### Crystals of four elements: computed density of states near the Fermi level and maximum atomic spin moment

The following density of states near the Fermi level and maximum atomic spin moment of 10 crystals of four elements were calculated with SIESTA at the optB88-vdW level. All crystal structures are those relaxed with rev-vdW-DF2 before the present runs. Values of mean atomic mass come from the chemical formula rather than from the calculations.

<table>
<tr><th>crystal</th><th>mean atomic mass (u)</th><th>DOS within 0.2 eV of the Fermi level (states/eV per atom)</th><th>max. spin moment of an atom (μB)</th></tr>
<tr><td>VMoSe2S2 (P-6m2)</td><td>61.49</td><td>0.39</td><td>0.70</td></tr>
<tr><td>VWTe3Se (P3m1)</td><td>116.09</td><td>0.25</td><td>0.98</td></tr>
<tr><td>FeAsSO2 (Pmm2)</td><td>38.96</td><td>0.38</td><td>2.24</td></tr>
<tr><td>FeSbSO2 (Pmm2)</td><td>48.33</td><td>0.39</td><td>2.59</td></tr>
<tr><td>MnMoAs2Cl2 (Cm)</td><td>61.94</td><td>0.47</td><td>2.77</td></tr>
<tr><td>FeBiSO2 (Pmm2)</td><td>65.78</td><td>0.48</td><td>2.84</td></tr>
<tr><td>Cr2PtTe4Se2 (P3m1)</td><td>107.49</td><td>0.42</td><td>3.05</td></tr>
<tr><td>FeBiSbTe4 (R3m)</td><td>128.14</td><td>0.69</td><td>3.23</td></tr>
<tr><td>Cr2SeI2O (Pmm2)</td><td>75.46</td><td>0.42</td><td>3.33</td></tr>
<tr><td>MnFeP2S6 (C2)</td><td>36.51</td><td>0.69</td><td>4.06</td></tr>
</table>

The maximum atomic spin moment of MnFeP2S6, 4.06 μB, is the largest maximum atomic spin moment listed, while that of VMoSe2S2, 0.70 μB, is the smallest maximum atomic spin moment. Where the density of states near the Fermi level is higher, the maximum atomic spin moment is mostly larger too. The tendency does not hold for FeBiSO2 and Cr2SeI2O. With a higher density of states near the Fermi level (0.48 states/eV per atom against 0.42 states/eV per atom), FeBiSO2 still has a smaller maximum atomic spin moment (2.84 μB against 3.33 μB). The 4 crystals that contain selenium have a mean maximum atomic spin moment of 2.02 μB, the others one of 2.96 μB. Along FeAsSO2 2.24 μB, FeSbSO2 2.59 μB, FeBiSO2 2.84 μB, where only one element changes down its group, the maximum atomic spin moment rises at each step.